### Calculated maximum shift of a host atom and outward shift of the neighbours for point defects in crystals that contain mercury

The table below lists the maximum shift of a host atom and outward shift of the neighbours of 12 point defects in crystals that contain mercury, all calculated with PET-MAD-S 1.6+D3(BJ) in UPET 0.3.1.

\begin{tabular}{lrrrr}
\hline
crystal & crystal structure & defect & max. shift of a host atom (Å) & mean outward shift of neighbours (Å) \\
\hline
CdHgI4 & P-4m2 & Hg-on-Cd antisite, cell of 24 atoms & 0.03 & 0.022 \\
CdHgSeS & P3m1 & Se-on-Hg antisite, cell of 36 atoms & 0.12 & 0.093 \\
ZnCd2HgTe4 & P3m1 & Cd-on-Zn antisite, cell of 32 atoms & 0.13 & 0.125 \\
ZnCd2HgS4 & P3m1 & Zn vacancy, cell of 31 atoms & 0.23 & -0.028 \\
CuAgHgGeTe4 & I-4 & Ag vacancy, cell of 31 atoms & 0.26 & -0.243 \\
Cd4Hg2Se5S & Cm & Cd vacancy (site 3 of 4), cell of 35 atoms & 0.30 & -0.227 \\
CdHg3Te4 & R3m & Hg vacancy (site 1 of 3), cell of 31 atoms & 0.31 & -0.288 \\
Cd5HgTe6 & P3m1 & Te-on-Cd antisite (site 5 of 5), cell of 36 atoms & 0.32 & 0.161 \\
ZnHgSeS & P3m1 & Hg vacancy (next to 3 S and 1 Se), cell of 31 atoms & 0.33 & -0.268 \\
ZnHg4Te5 & R3m & Hg vacancy (site 3 of 4), cell of 29 atoms & 0.34 & -0.317 \\
Hg2SeS & P-4m2 & Se vacancy, cell of 31 atoms & 0.71 & -0.706 \\
Hg2TeSe & R3m & Te vacancy, cell of 27 atoms & 0.88 & -0.484 \\
\hline
\end{tabular}

As a rule, though with exceptions, the outward shift of the neighbours is smaller where the maximum shift of a host atom is larger. This does not hold for the Te-on-Cd antisite in Cd5HgTe6 and the Zn vacancy in ZnCd2HgS4, though: the maximum shift of a host atom of the Te-on-Cd antisite in Cd5HgTe6 is larger (0.32 Å compared with 0.23 Å), yet its outward shift of the neighbours is larger than that of the Zn vacancy in ZnCd2HgS4 (0.161 Å compared with -0.028 Å). The same thing happens with the Cd-on-Zn antisite in ZnCd2HgTe4 and the Hg-on-Cd antisite in CdHgI4. With 0.13 Å, the Cd-on-Zn antisite in ZnCd2HgTe4 has the larger maximum shift of a host atom (against 0.03 Å for the Hg-on-Cd antisite in CdHgI4), but its outward shift of the neighbours is larger: 0.125 Å against 0.022 Å.